**Volume per atom and band gap for a set of crystals that contain bismuth**

The volume per atom and band gap of 15 crystals that contain bismuth were calculated with Quantum ESPRESSO 7.5 at the rev-vdW-DF2 level and are collected in the table.

```
crystal     structure  volume per atom (Å³)  band gap (eV)
Bi2O3           Fd-3m                17.865           2.33
AgBiP2Se6         R-3                25.734           1.11
InBi3S6           R3m                25.287           0.72
SiBiTe3         P-31m                33.611           0.63
GeBi2Sb2S7       P3m1                24.304           0.45
BiSbS3            R3m                25.236           0.42
GeBiSbTe4      P2_1/m                31.797           0.37
BiSbTe2Se          Cm                31.672           0.26
SnBiSbTe4        C2/m                33.339           0.18
ScGe2BiSe5       P3m1                25.147           0.00
MoBiI           P-6m2                25.720           0.00
WBiF            P-6m2                19.102           0.00
GaBi2SbTe6         Cm                32.512           0.00
Ge3Bi2Te6         R3m                30.579           0.00
SnBiSbSe4         R3m                26.822           0.00
```

Across these crystals, the volume per atom shows no clear trend with the band gap.